# The volume per atom and band gap of crystals that contain strontium from calculation

For 7 crystals that contain strontium, the volume per atom and band gap listed in the table are results of calculations carried out with VASP at the r2SCAN level.

| crystal | structure | volume per atom (Å³) | band gap (eV) |
|---|---|---|---|
| Sr4TaNbAl2O12 | I4/mmm | 12.1 | 1.1 |
| SrHfN2 | R-3m | 14.2 | 0.6 |
| SrRu2As2 | I4/mmm | 19.9 | 0.0 |
| Sr2TiSnO6 | I4/m | 12.6 | 3.5 |
| Sr2HgN2 | I4/mmm | 20.4 | 0.5 |
| Sr2ZrHfP4 | Cmmm | 22.4 | 0.0 |
| SrNiO2 | P4/mmm | 13.0 | 0.0 |

- The data suggest that the volume per atom is generally smaller in crystals whose band gap is larger.
- A counterexample is provided by Sr2HgN2, whose band gap is larger than that of SrNiO2 (0.5 eV against 0.0 eV) while its volume per atom is larger (20.4 Å³ against 13.0 Å³).
- For the 3 crystals that contain oxygen, the mean volume per atom comes to 12.6 Å³, and for the remaining crystals to 19.2 Å³.